Calculated density of states near the Fermi level and mean nearest-neighbour distance of crystals that contain lanthanum

Calculations with r2SCAN+D4 in VASP 6.6.1 give the density of states near the Fermi level and mean nearest-neighbour distance of the 6 crystals that contain lanthanum collected in the table.

<table>
<tr><th>crystal</th><th>structure</th><th>DOS within 0.2 eV of the Fermi level (states/eV per atom)</th><th>mean nearest-neighbour distance (Å)</th></tr>
<tr><td>LaBi</td><td>rock salt</td><td>0.09</td><td>3.32</td></tr>
<tr><td>LaC2</td><td>I4/mmm</td><td>0.32</td><td>1.74</td></tr>
<tr><td>LaS</td><td>rock salt</td><td>0.55</td><td>2.93</td></tr>
<tr><td>LaCu2</td><td>P6/mmm</td><td>0.58</td><td>2.70</td></tr>
<tr><td>LaZnSi</td><td>P6_3/mmc</td><td>0.63</td><td>2.70</td></tr>
<tr><td>LaHg2</td><td>P6/mmm</td><td>0.71</td><td>3.06</td></tr>
</table>

The density of states near the Fermi level ranges from 0.09 states/eV per atom for LaBi to 0.71 states/eV per atom for LaHg2. Ordering the crystals by density of states near the Fermi level does not bring any evident order to their mean nearest-neighbour distance.